For 7 crystals of 5 elements, I calculated the mean nearest-neighbour distance and density with PBE+D3(BJ) in the unnamed code. The results are in the table below. The mean atomic mass in the table is not a result of the calculations. It follows directly from the formula.

| crystal | mean nearest-neighbour distance (Å) | mean atomic mass (u) | density (g/cm³) |
|---|---|---|---|
| Ga3InTeSeS2 (P3m1) | 2.5088 | 74 | 4.9 |
| Hf2TiWSe3S5 (Pm) | 2.4877 | 82 | 6.6 |
| Ga3In5Te2Se2S4 (P3m1) | 2.5839 | 83 | 5.1 |
| VMoTe2SeS (P3m1) | 2.5274 | 86 | 6.8 |
| AlGa2In9Te3Se9 (P31m) | 2.6519 | 96 | 5.3 |
| Sb2As2Te3Se2S (C2/m) | 2.7409 | 97 | 6.1 |
| WMoTe2SeS (P3m1) | 2.5599 | 108 | 8.5 |

In the table, Sb2As2Te3Se2S has the largest mean nearest-neighbour distance and Hf2TiWSe3S5 the smallest mean nearest-neighbour distance, with values of 2.7409 Å and 2.4877 Å respectively. The mean atomic mass and the mean nearest-neighbour distance tend to rise together: crystals with a higher mean atomic mass mostly show a larger mean nearest-neighbour distance. For WMoTe2SeS and AlGa2In9Te3Se9 the tendency is reversed. The mean atomic mass is 108 u for WMoTe2SeS and 96 u for AlGa2In9Te3Se9, while the mean nearest-neighbour distance is 2.5599 Å and 2.6519 Å, so that the mean nearest-neighbour distance of WMoTe2SeS is smaller despite its higher mean atomic mass. Please bear in mind that some of these crystals exist only on paper, and calculations of this kind cannot show whether all of them can be made.